The table below lists the static permittivity, lattice parameter a, elastic constant C44 and refractive index of 6 crystals of space group I-42m that contain selenium. I calculated all values with PBEsol in the unnamed plane-wave code.

| crystal | static relative permittivity | a (Å) | C44 (GPa) | long-wavelength refractive index |
|---|---|---|---|---|
| BaNa2SiSe4 | 11.2 | 7.41 | 11.50 | 2.26 |
| Mg2AlAgSe4 | 8.2 | 5.94 | 22.06 | 2.42 |
| LiAlCd2Se4 | 9.2 | 5.98 | 24.11 | 2.48 |
| Mg2AlCuSe4 | 8.6 | 5.73 | 24.91 | 2.51 |
| Mg2GaAgSe4 | 9.0 | 5.96 | 21.83 | 2.56 |
| Li2HgSiSe4 | 11.8 | 5.72 | 13.86 | 2.64 |

I find the largest lattice parameter a for BaNa2SiSe4, 7.41 Å, and the smallest for Li2HgSiSe4, 5.72 Å. Crystals with a higher refractive index mostly have a smaller lattice parameter a. Compare LiAlCd2Se4 with Mg2AlAgSe4. Although LiAlCd2Se4 has the higher refractive index, 2.48 against 2.42, its lattice parameter a of 5.98 Å is larger than that of Mg2AlAgSe4, 5.94 Å.